**Change in volume per atom and distance to the site's neighbours computed for a set of point defects in crystals that contain zinc**

The table lists change in volume per atom and distance to the site's neighbours for 13 point defects in crystals that contain zinc, calculated with PET-OMat-S in UPET 0.3.1.

| crystal | crystal structure | defect | change in volume (%) | mean distance to neighbours (Å) |
|---|---|---|---|---|
| LiZnSb | P4/nmm | 25% Ge, +0.5% biaxial strain in the (100) plane | −4.2 | 2.81 |
| BaZnCuAs2 | I-4m2 | 11.1% Ni | −0.8 | 2.36 |
| Zn2Sn3O8 | P6_3mc | Al-doped, cell of 26 atoms | −0.7 | 1.87 |
| MgZn2 | P6_3/mmc | 8.33% Li | −0.5 | 3.06 |
| ZnTe | wurtzite | 25% Fe | −0.3 | 2.66 |
| Zn3CdO4 | Pm | Al-doped, −1.5% biaxial strain in the (001) plane, cell of 32 atoms | −0.3 | 1.80 |
| CdZnS2 | Cmc2_1 | 12.5% Sb, −2% biaxial strain in the (10-10) plane | −0.3 | 2.62 |
| LiNbZnO4 | P4_322 | W-doped, cell of 28 atoms | −0.2 | 2.02 |
| MgZn5O6 | Cm | Cu-doped, cell of 36 atoms | −0.2 | 2.02 |
| MgZnCd3Te5 | R3m | Cl-doped, cell of 30 atoms | 0.3 | 2.98 |
| ZnCd3Hg2Te6 | P3m1 | 25% In | 1.4 | 2.94 |
| ZnSiP2 | I-42d | In-doped, cell of 32 atoms | 2.6 | 2.50 |
| Mg3ZnO4 | Cm | 12.5% F | 4.3 | 2.24 |

Within this set, there is no evident tendency linking change in volume per atom with distance to the site's neighbours. Of all the entries, MgZn2 with 8.33% Li reaches the largest distance to the site's neighbours and Al-doped Zn3CdO4 the smallest, with 3.06 Å and 1.80 Å respectively.